The table lists density of states near the Fermi level and maximum atomic spin moment for 10 crystals that contain cobalt. I calculated every value with PBEsol, running Quantum ESPRESSO.

| crystal | structure | DOS within 0.2 eV of the Fermi level (states/eV per atom) | max. spin moment of an atom (μB) |
|---|---|---|---|
| CoNi6Pt | Fm-3m | 1.5 | 1.9 |
| Fe3Co5 | Amm2 | 1.1 | 2.5 |
| Co3Ni2 | C2/m | 1.0 | 1.7 |
| MnCoNi2B2 | Cm | 0.9 | 2.1 |
| CoPdPt | Imm2 | 0.9 | 2.1 |
| Mn2CoSb | F-43m | 0.8 | 2.9 |
| MnFe2CoNi4 | Pmmm | 0.8 | 3.1 |
| CaCoO2 | P4/mmm | 0.7 | 1.7 |
| MnFe2CoB2 | Cm | 0.7 | 1.8 |
| Mn2ZnCoGe2 | P-6m2 | 0.6 | 2.6 |

Between the maximum atomic spin moment and the density of states near the Fermi level there is no clear connection in these results. Averaged over the 5 crystals that contain manganese, the maximum atomic spin moment comes to 2.5 μB. For the rest it is 2.0 μB.